Formation energy, elastic constant C44, bulk modulus and maximum zone-centre phonon frequency without LO shift across crystals that contain oxygen

All values in the following table come from SevenNet-l3i5 calculations in SevenNet and give the formation energy, elastic constant C44, bulk modulus and maximum zone-centre phonon frequency without LO shift of 17 crystals that contain oxygen.

| crystal | structure | formation energy (eV/atom) | C44 (GPa) | bulk modulus (GPa) | max. phonon at Γ, no LO shift (cm⁻¹) |
|---|---|---|---|---|---|
| Sc6In2O | Fm-3m | -0.997 | 38.55 | 72.82 | 330 |
| Zn5CuO6 | P3m1 | -1.251 | 24.50 | 126.37 | 511 |
| Ba3MgP2O | P4/mmm | -1.265 | 9.93 | 34.27 | 446 |
| Sc3ZnO | Pm-3m | -1.482 | 36.04 | 86.25 | 350 |
| ZnIn4CdO8 | F-43m | -1.483 | 60.37 | 137.18 | 591 |
| TaNbAg2O6 | R-3 | -1.871 | 59.30 | 167.44 | 867 |
| MgZnGa4O8 | F-43m | -1.954 | 98.62 | 164.23 | 644 |
| Ca2MgZn3O6 | R3 | -2.068 | 29.78 | 98.40 | 569 |
| LaTiBiO6 | P312 | -2.334 | 46.37 | 117.09 | 611 |
| Sr3ZrRuO7 | I4mm | -2.515 | 53.34 | 133.88 | 657 |
| Ba2SrO3 | P-3m1 | -2.560 | 40.61 | 72.97 | 378 |
| LaTa2CuO7 | I-4m2 | -2.645 | 37.56 | 113.85 | 817 |
| Mg4ScNbO8 | I-4 | -2.693 | 39.90 | 83.63 | 814 |
| La2TiSnO6 | R-3 | -2.795 | 26.68 | 90.60 | 604 |
| LuScAl2O6 | P3m1 | -3.107 | 30.25 | 83.86 | 851 |
| Sc4Ti3O12 | R-3 | -3.243 | 105.85 | 177.32 | 741 |
| LuSc2AlO6 | R3 | -3.388 | 81.99 | 168.11 | 646 |

The elastic constant C44 ranges from 9.93 GPa for Ba3MgP2O up to 105.85 GPa for Sc4Ti3O12. There is a general tendency for the bulk modulus to be higher in crystals whose elastic constant C44 is higher, with some exceptions. Ba2SrO3 and Zn5CuO6 break the pattern: Ba2SrO3 has the higher elastic constant C44 of the two (40.61 GPa versus 24.50 GPa), and still its bulk modulus (72.97 GPa) is lower than that of Zn5CuO6 (126.37 GPa).